## Ionisation energy, band gap and electron affinity across films that contain cadmium

These are calculated values, not measured ones: ionisation energy, band gap and electron affinity for 7 films that contain cadmium, computed with PBE+D4 using CP2K. Before these calculations, the structures had been relaxed with PBE.

```
crystal          crystal structure    film  ionisation energy (eV)  band gap (eV)  electron affinity (eV)
CdAs(001)                     Pbca   4.1 Å                     4.5          1.115                    3.39
Cd5Te2S3(100)                I-4m2   4.4 Å                     5.2          1.476                    3.76
ZnCdO2(11-20)                 P3m1   5.2 Å                     5.8          1.151                    4.67
ZnCdHg2S4(010)                  Cm   4.1 Å                     5.9          1.731                    4.15
HgCdSe2(11-20)                P3m1   6.6 Å                     5.7          1.446                    4.21
Cd3Br4F2(100)               I4/mmm  16.2 Å                     7.2          1.802                    5.44
BaCd2Sb2(11-20)              P-3m1   7.3 Å                     3.8          0.466                    3.29
```

Of all entries, Cd3Br4F2(100) has the largest band gap (1.802 eV), while the band gap of BaCd2Sb2(11-20) is smallest (0.466 eV). There is a tendency for the ionisation energy to be higher where the band gap is larger. Cd5Te2S3(100) and ZnCdO2(11-20) go against this: the band gap of Cd5Te2S3(100) is larger (1.476 eV against 1.151 eV), yet its ionisation energy is lower (5.2 eV against 5.8 eV).